# A comparison of crystals that contain nickel by maximum atomic spin moment, density of states near the Fermi level and degree of spin polarisation near the Fermi level

I used CP2K with LDA to calculate the maximum atomic spin moment, density of states near the Fermi level and degree of spin polarisation near the Fermi level for 13 crystals that contain nickel. The table gives the values I obtained. Before these calculations, I had relaxed the crystal structures with PBEsol.

| crystal | max. spin moment of an atom (μB) | DOS within 0.2 eV of the Fermi level (states/eV per atom) | degree of spin polarisation (%) |
|---|---|---|---|
| Fe2Ni5 (C2/m) | 2.735 | 1.0 | 69.41 |
| FeNi3 (Cu3Au type) | 2.978 | 0.7 | 58.75 |
| Fe5Ni3 (C222) | 2.671 | 0.8 | 58.62 |
| AlFeCoNi (P4mm) | 2.913 | 0.9 | 58.50 |
| Fe4Ni (I4/m) | 2.603 | 0.8 | 54.47 |
| FeNi (P4/nmm) | 2.543 | 0.9 | 41.78 |
| FeNiB (Ima2) | 2.046 | 0.8 | 40.60 |
| Fe7Ni (Pmmm) | 2.696 | 0.9 | 26.90 |
| ScNi5 (P6/mmm) | 0.347 | 1.0 | 24.02 |
| CoNiSi2 (Pmm2) | 0.281 | 0.4 | 19.71 |
| FeNiP4 (P2/m) | 0.626 | 0.2 | 19.16 |
| MnNiSi (P6_3/mmc) | 2.547 | 0.6 | 8.54 |
| Cr3Fe3Ni2C2 (P-4m2) | 0.248 | 1.7 | 1.42 |

Crystals with a larger maximum atomic spin moment mostly have a higher degree of spin polarisation near the Fermi level as well, though this is a tendency and not a strict rule. I noticed at least one case that does not fit. With 2.547 μB, the maximum atomic spin moment of MnNiSi is larger than the 0.347 μB of ScNi5, but the degree of spin polarisation near the Fermi level of MnNiSi is lower, at 8.54 % against 24.02 %.